### Films that contain tellurium: mean nearest-neighbour distance, minimum direct gap and surface energy

For 10 films that contain tellurium, we calculated mean nearest-neighbour distance, minimum direct gap and surface energy with PBEsol in the unnamed code. The results are in the table.

```json
[
  {"crystal": "Cs2TeCl6(111)", "crystal structure": "Fm-3m", "film": "12.1 Å", "mean nearest-neighbour distance (Å)": 2.78, "minimum direct gap (eV)": 2.790, "surface energy (J/m²)": 0.1},
  {"crystal": "Zn2CdTe3(100)", "crystal structure": "I-4m2", "film": "8.8 Å", "mean nearest-neighbour distance (Å)": 2.62, "minimum direct gap (eV)": 1.619, "surface energy (J/m²)": 0.3},
  {"crystal": "MgCd3Te4(11-20)", "crystal structure": "R3m", "film": "6.9 Å", "mean nearest-neighbour distance (Å)": 2.76, "minimum direct gap (eV)": 1.711, "surface energy (J/m²)": 0.3},
  {"crystal": "MgZnHgTe3(100)", "crystal structure": "Imm2", "film": "11.2 Å", "mean nearest-neighbour distance (Å)": 2.69, "minimum direct gap (eV)": 1.191, "surface energy (J/m²)": 0.3},
  {"crystal": "MgZn4Te5(11-20)", "crystal structure": "R3m", "film": "4.3 Å", "mean nearest-neighbour distance (Å)": 2.58, "minimum direct gap (eV)": 2.136, "surface energy (J/m²)": 0.3},
  {"crystal": "Zn5Te2S3(100)", "crystal structure": "C2", "film": "13.4 Å", "mean nearest-neighbour distance (Å)": 2.34, "minimum direct gap (eV)": 1.197, "surface energy (J/m²)": 0.7},
  {"crystal": "Cu2GeTeS2(100)", "crystal structure": "Imm2", "film": "3.9 Å", "mean nearest-neighbour distance (Å)": 2.25, "minimum direct gap (eV)": 0.318, "surface energy (J/m²)": 0.4},
  {"crystal": "Zn4CdTeSe4(010)", "crystal structure": "Imm2", "film": "6.2 Å", "mean nearest-neighbour distance (Å)": 2.45, "minimum direct gap (eV)": 1.114, "surface energy (J/m²)": 0.4},
  {"crystal": "Sr5TeSe4(001)", "crystal structure": "I4/m", "film": "9.4 Å", "mean nearest-neighbour distance (Å)": 3.08, "minimum direct gap (eV)": 2.056, "surface energy (J/m²)": 0.4},
  {"crystal": "Bi2TeO2(101)", "crystal structure": "I4/mmm", "film": "11.4 Å", "mean nearest-neighbour distance (Å)": 2.40, "minimum direct gap (eV)": 0.689, "surface energy (J/m²)": 0.5}
]
```

The largest minimum direct gap is found for Cs2TeCl6(111) (2.790 eV), the smallest minimum direct gap for Cu2GeTeS2(100) (0.318 eV). Crystals with a larger mean nearest-neighbour distance mostly have a larger minimum direct gap as well. MgCd3Te4(11-20) and MgZn4Te5(11-20) break the trend. With 2.76 Å, the mean nearest-neighbour distance of MgCd3Te4(11-20) is larger than the 2.58 Å of MgZn4Te5(11-20). The minimum direct gap of MgCd3Te4(11-20) is smaller, though: 1.711 eV against 2.136 eV. With 2.78 Å and 2.76 Å, Cs2TeCl6(111) and MgCd3Te4(11-20) are nearly equal in mean nearest-neighbour distance. Their minimum direct gap is not: 2.790 eV versus 1.711 eV.